For 11 point defects in crystals that contain zirconium, the table gives the distance to the site's neighbours, change in volume per atom and density of states near the Fermi level that VASP yields at the r2SCAN level.

| crystal | crystal structure | defect | mean distance to neighbours (Å) | change in volume (%) | DOS within 0.4 eV of the Fermi level (states/eV per atom) |
|---|---|---|---|---|---|
| ZrHfC2 | P4/mmm | 12.5% O | 2.365 | -1.0 | 0.2 |
| ZrAlNi | P-62m | 11.1% Au | 2.566 | 2.2 | 0.5 |
| Zr8N5 | P-4m2 | 6.25% Sn | 2.467 | 1.0 | 0.5 |
| ZrTi2N3 | P-3m1 | 25% Nb | 2.244 | -1.1 | 0.4 |
| ZrTa2C3 | Pmmn | 16.7% N | 2.299 | -1.0 | 0.3 |
| SrZrIn6 | P4/mmm | 4.17% Al | 3.225 | -0.9 | 0.4 |
| Zr3Sn | Pm-3n | 12.5% Ge | 3.076 | -1.1 | 1.2 |
| ZrHfAs2 | P-6m2 | 25% Sb | 2.882 | 5.9 | 0.5 |
| ZrHfN2 | C2/m | 6.25% C | 2.260 | 0.6 | 0.3 |
| ZrMo2 | cubic Laves | 12.5% Hf | 3.176 | -0.3 | 0.6 |
| Zr2CN | R-3m | Hf-doped, cell of 28 atoms | 2.298 | -0.4 | 0.2 |

The 3 crystals that contain hafnium have a mean change in volume per atom of 1.8 %, the others one of -0.2 %. We find no clear link between the change in volume per atom and the distance to the site's neighbours in this set.